**Computed defect formation energy and maximum shift of a host atom for point defects in crystals that contain germanium**

We report here the defect formation energy and maximum shift of a host atom of 17 point defects in crystals that contain germanium, each calculated with PET-OMat-S in UPET.

\begin{tabular}{lrrrr}
\hline
crystal & crystal structure & defect & defect formation energy (eV) & max. shift of a host atom (Å) \\
\hline
ThRu2Ge2 & I4/mmm & Th vacancy, cell of 24 atoms & 4.157 & 0.1 \\
Si2GeO6 & C2 & Si-on-Ge antisite, cell of 36 atoms & -3.587 & 0.2 \\
Si8GeC3 & Cm & Ge-on-C antisite (site 1 of 3), cell of 36 atoms & 0.025 & 0.6 \\
SiGe2C & Pmn2\_1 & H interstitial, cell of 33 atoms & 0.112 & 1.5 \\
Co2SiGe & P2\_1 & N interstitial, cell of 33 atoms & 2.021 & 0.3 \\
Ge4Te3Se & Cm & Se-on-Te antisite (site 1 of 2), cell of 24 atoms & -0.165 & 0.1 \\
Si4Ge & Imma & Si-on-Ge antisite, cell of 30 atoms & -0.076 & 0.0 \\
Si5Ge2SnC4 & P3m1 & Si-on-Ge antisite (3-fold site), cell of 36 atoms & -0.289 & 0.0 \\
Si3Ge & Pmn2\_1 & Si interstitial, +1.5\% biaxial strain in the (001) plane, cell of 33 atoms & 3.381 & 0.1 \\
Ti2SiGe & Pmmm & Ti vacancy (site 1 of 2), cell of 31 atoms & 1.881 & 0.2 \\
Si3Ge2C & Cm & Ge interstitial, cell of 37 atoms & 2.581 & 1.0 \\
Ge3TeSeS & Cm & Te-on-S antisite, −1.5\% biaxial strain in the (11-20) plane, cell of 24 atoms & 0.404 & 0.2 \\
Ge & P6\_3/mmc & Ge interstitial, cell of 49 atoms & 2.431 & 0.1 \\
Si5Ge3 & Pm & Si vacancy (site 4 of 5), cell of 31 atoms & 3.270 & 0.5 \\
Si2GeN4 & Cc & N-on-Ge antisite, cell of 28 atoms & 6.810 & 0.3 \\
Si4GeC5 & Cm & Ge-on-C antisite (site 5 of 5), cell of 30 atoms & 3.908 & 0.3 \\
Li2AlGaGe2 & R3m & Ga interstitial, cell of 25 atoms & 1.615 & 0.1 \\
\hline
\end{tabular}

No clear relation between defect formation energy and maximum shift of a host atom is apparent in this table. Among the crystals listed, the highest defect formation energy is found for the N-on-Ge antisite in Si2GeN4, at 6.810 eV, while the Si-on-Ge antisite in Si2GeO6 has the lowest, at -3.587 eV. Defect energies are reported for neutral defects, with atoms exchanged with the pure elements.